### Comparing lattice parameter a and minimum direct gap across crystals of space group R3 that contain carbon

We calculated the lattice parameter a and minimum direct gap of 6 crystals of space group R3 that contain carbon with PBEsol. The calculations were run in VASP 6.6.1. The results are in the table.

| crystal | a (Å) | minimum direct gap (eV) |
|---|---|---|
| Si5SnC6 | 5.47 | 2.498 |
| Si6GeC5 | 5.56 | 1.600 |
| Ge7C5 | 5.78 | 0.662 |
| Fe3RuC4 | 5.87 | 0.457 |
| Si3C | 5.94 | 0.851 |
| SrHfC3N6 | 6.47 | 3.656 |

In this table, the lattice parameter a and the minimum direct gap do not seem to be related.